**Crystals of three elements: volume per atom and band gap**

Calculations with TPSS in VASP provide the volume per atom and band gap of the 11 crystals of three elements shown in the table below.

| crystal | volume per atom (Å³) | band gap (eV) |
|---|---|---|
| Hf4Co7Ge6 (Im-3m) | 13.77 | 0.0 |
| InAgSn2 (P-6m2) | 26.09 | 0.0 |
| GaInAs2 (R3m) | 26.26 | 0.0 |
| WSi2C3 (P3m1) | 11.21 | 0.0 |
| Si3GeC2 (P6_3mc) | 13.03 | 0.0 |
| La3InN (Pm-3m) | 26.76 | 0.0 |
| Mg5HgO6 (Cmmm) | 10.69 | 0.0 |
| InAlSb2 (R3m) | 32.73 | 0.5 |
| Zn4TeSe3 (P-43m) | 24.75 | 1.2 |
| HfSiC2 (P3m1) | 13.18 | 1.2 |
| In6WO12 (R-3) | 12.64 | 2.0 |

The volume per atom ranges from 10.69 Å³ for Mg5HgO6 to 32.73 Å³ for InAlSb2. Within this set of crystals, the band gap does not appear to depend on the volume per atom in any systematic way. A similar volume per atom does not guarantee a similar band gap: Si3GeC2 and HfSiC2, at 13.03 Å³ and 13.18 Å³, have a band gap of 0.0 eV and 1.2 eV respectively.